## Calculated values of in-plane Young's modulus and electron affinity across single layers that contain tellurium

The table below lists the in-plane Young's modulus and electron affinity of 15 single layers that contain tellurium, calculated with r2SCAN in VASP.

| crystal | in-plane Young's modulus (N/m) | electron affinity (eV) |
|---|---|---|
| WTeSe | 107.2 | 3.62 |
| GeSb2Te4 | 93.9 | 4.18 |
| GeBi2Te4 | 84.4 | 4.14 |
| PbSb2Te4 | 78.5 | 4.28 |
| SnBi2Te4 | 77.6 | 4.29 |
| AlGa3TeSeS2 | 77.0 | 3.90 |
| Ga4TeSeS2 | 76.2 | 3.65 |
| BaSb2Te4 | 64.2 | 4.55 |
| BaBi2Te4 | 62.4 | 4.56 |
| ZrTeSe | 61.3 | 4.86 |
| GaInTe2 | 52.0 | 3.79 |
| PbTe | 45.4 | 3.15 |
| InTe | 45.0 | 3.78 |
| ScTeCl | 41.8 | 4.92 |
| PbPTe3 | 14.6 | 4.04 |

WTeSe tops the table for in-plane Young's modulus with 107.2 N/m, while PbPTe3 comes last with 14.6 N/m. In this table, the in-plane Young's modulus and the electron affinity show no clear relationship.